Using CP2K and LDA, the volume per atom, formation energy and density were calculated for 11 crystals of space group Cm that contain carbon. The results are tabulated below. Unlike the other columns, the mean atomic mass is obtained from the formula rather than from the calculations.

| crystal | volume per atom (Å³) | mean atomic mass (u) | formation energy (eV/atom) | density (g/cm³) |
|---|---|---|---|---|
| Sb6Se5C5 | 20.97 | 74.09 | 0.84 | 5.867 |
| SnC7 | 9.99 | 25.35 | 0.76 | 4.215 |
| SiGe2C | 16.72 | 46.34 | 0.50 | 4.603 |
| SiC | 10.20 | 20.05 | 0.45 | 3.265 |
| Sb6C5O5 | 14.00 | 54.41 | 0.33 | 6.454 |
| Si5GeSnC | 18.34 | 42.97 | 0.28 | 3.890 |
| Si3GeC2 | 12.83 | 30.15 | 0.19 | 3.902 |
| Si5GeC4 | 11.91 | 26.11 | 0.19 | 3.639 |
| Al8Si3C3 | 15.14 | 24.01 | 0.18 | 2.633 |
| Al8Si2GeC3 | 15.23 | 27.19 | 0.16 | 2.964 |
| Si5PbC6 | 11.05 | 34.97 | 0.11 | 5.257 |

Of all entries, Sb6Se5C5 shows the largest volume per atom (20.97 Å³). At the other end stands SnC7, with 9.99 Å³. In general, the mean atomic mass rises with the volume per atom, though not in every case. A case that does not fit is the comparison of Al8Si3C3 (volume per atom 15.14 Å³, mean atomic mass 24.01 u) with Si5PbC6 (volume per atom 11.05 Å³, mean atomic mass 34.97 u), where the larger volume per atom is accompanied by a lower mean atomic mass. A further exception is Si5GeSnC compared with Sb6C5O5: the volume per atom of Si5GeSnC is larger (18.34 Å³ against 14.00 Å³), yet its mean atomic mass is lower (42.97 u against 54.41 u).

It is known that LDA usually underestimates volumes slightly. The calculated densities are therefore slightly too high.